Table of calculated lattice parameter a, formation energy and bulk modulus: crystals with the cubic perovskite structure

Listed below are the lattice parameter a, formation energy and bulk modulus of 12 crystals with the cubic perovskite structure, as calculated with PET-OMAD-S in UPET 0.3.1.

| crystal | a (Å) | formation energy (eV/atom) | bulk modulus (GPa) |
|---|---|---|---|
| CsPbCl3 | 5.6170 | -1.54 | 25 |
| KCdCl3 | 5.1564 | -1.44 | 34 |
| KPbCl3 | 5.5985 | -1.43 | 25 |
| KHgCl3 | 5.2190 | -1.15 | 34 |
| CsPbI3 | 6.2429 | -1.12 | 16 |
| KHgBr3 | 5.4950 | -1.04 | 27 |
| RbSnI3 | 6.1091 | -1.01 | 15 |
| RbGeI3 | 5.8106 | -0.92 | 20 |
| TlPbBr3 | 5.8096 | -0.85 | 23 |
| LaGaSe3 | 4.9597 | -0.81 | 68 |
| TlPbI3 | 6.1717 | -0.58 | 20 |
| MgTlH3 | 3.9745 | 0.05 | 41 |

- Values of the bulk modulus range from 15 GPa for RbSnI3 to 68 GPa for LaGaSe3.
- Across the table, a larger lattice parameter a mostly coincides with a lower bulk modulus.
- An exception to this tendency is provided by CsPbI3 and RbSnI3: CsPbI3 has the larger lattice parameter a of the two (6.2429 Å against 6.1091 Å), yet its bulk modulus (16 GPa) is higher than that of RbSnI3 (15 GPa).
- When the table is divided into the 4 crystals that contain iodine and the others, mean bulk moduli of 18 GPa and 35 GPa are found, respectively.